We consider 8 crystals of space group Fmmm. Their volume per atom and density, given in the table, are results of PBE calculations carried out in VASP. The mean atomic mass requires no calculation of the kind described above, since it is fixed by the formula.

| crystal | volume per atom (Å³) | mean atomic mass (u) | density (g/cm³) |
|---|---|---|---|
| In | 28.80 | 114.82 | 6.6 |
| WSe2 | 22.80 | 113.93 | 8.3 |
| Rh | 15.51 | 102.91 | 11.0 |
| WMo2Ge6 | 15.41 | 90.17 | 9.7 |
| Ti4Ta | 17.51 | 74.48 | 7.1 |
| Ti2MoGe6 | 15.99 | 69.72 | 7.2 |
| AlAs4 | 19.84 | 65.33 | 5.5 |
| Sc | 25.15 | 44.96 | 3.0 |

A higher density is generally accompanied by a smaller volume per atom in this table. The tendency does not hold in every case. Compare WSe2 and Ti4Ta: the former has the higher density (8.3 g/cm³ against 7.1 g/cm³), but its volume per atom is larger (22.80 Å³ against 17.51 Å³). The atoms of WSe2 have a mean mass of 113.93 u, compared with 74.48 u for those of Ti4Ta. This difference in mass is what makes WSe2 denser than Ti4Ta, even though each atom of WSe2 occupies more volume. Of the crystals in the table, In has the largest volume per atom, at 28.80 Å³, and WMo2Ge6 the smallest, at 15.41 Å³.